This table contains 11 point defects in crystals that contain titanium and their density of states near the Fermi level and change in volume per atom, each calculated with PBEsol in the unnamed code.

| crystal | crystal structure | defect | DOS within 0.4 eV of the Fermi level (states/eV per atom) | change in volume (%) |
|---|---|---|---|---|
| Ti | P6/mmm | Bi-doped, cell of 36 atoms | 1.197 | 1.550 |
| Ti2Sn | P6_3/mmc | 6.25% Sb | 0.931 | -0.075 |
| TiSiGe | Fdd2 | 8.33% Zr | 0.357 | 1.394 |
| Ti2GaN | P6_3/mmc | Si-doped, cell of 32 atoms | 0.429 | -0.658 |
| TiAl3 | I4/mmm | 25% V | 0.437 | -1.695 |
| Ti5Se4 | I4/m | I-doped, cell of 27 atoms | 0.717 | 1.290 |
| Ti2SbP | P6_3/mmc | 12.5% Cd | 0.546 | 0.046 |
| HfTiIr2Si4 | Pm | 12.5% Zn, +2% biaxial strain in the (001) plane | 0.505 | 0.341 |
| Ti3Co3SiGe2 | P-6 | Ga-doped, cell of 27 atoms | 0.727 | 0.146 |
| TiVGe4 | F222 | Nb-doped, cell of 36 atoms | 0.450 | 0.980 |
| HfTi3N4 | Cmmm | 8.33% Pb | 0.415 | 4.637 |

The change in volume per atom and the density of states near the Fermi level show no clear relation in this table. The largest change in volume per atom in the table belongs to HfTi3N4 with 8.33% Pb, at 4.637 %. The smallest change in volume per atom belongs to TiAl3 with 25% V, at -1.695 %.